Computed product of resistivity and mean free path, formation energy, elastic constant C44 and volume per atom of crystals of the Cu3Au type

We run PBE calculations in VASP 6.6.1 on 10 crystals of the Cu3Au type and collect their product of resistivity and mean free path, formation energy, elastic constant C44 and volume per atom in the table below.

```
crystal  resistivity × mean free path (×10⁻¹⁶ Ω m²)  formation energy (eV/atom)  C44 (GPa)  volume per atom (Å³)
Ni3Si                                        25.116                       −0.46        131                  10.8
LaPd3                                        19.241                       −0.80         49                  18.9
Zr3Al                                        15.108                       −0.30         74                  21.0
LaTl3                                        13.335                       −0.34         23                  29.4
ScIn3                                        10.738                       −0.30         21                  23.4
MgAg3                                         8.701                       −0.17         42                  18.0
ZrIr3                                         8.141                       −0.74        200                  15.7
MnNi3                                         7.960                       −0.12        131                  11.3
FeIr3                                         6.295                       −0.02        196                  14.0
PdPt3                                         4.206                       −0.02         75                  15.5
```

The table shows a clear tendency. Crystals whose volume per atom is larger mostly have an elastic constant C44 that is lower. ZrIr3 breaks this: its volume per atom is 15.7 Å³ against 10.8 Å³ for Ni3Si, so it has the larger volume per atom, yet its elastic constant C44 of 200 GPa is higher than the 131 GPa of Ni3Si.

PBE tends to overestimate volumes a little, and that pushes the densities slightly below measured values.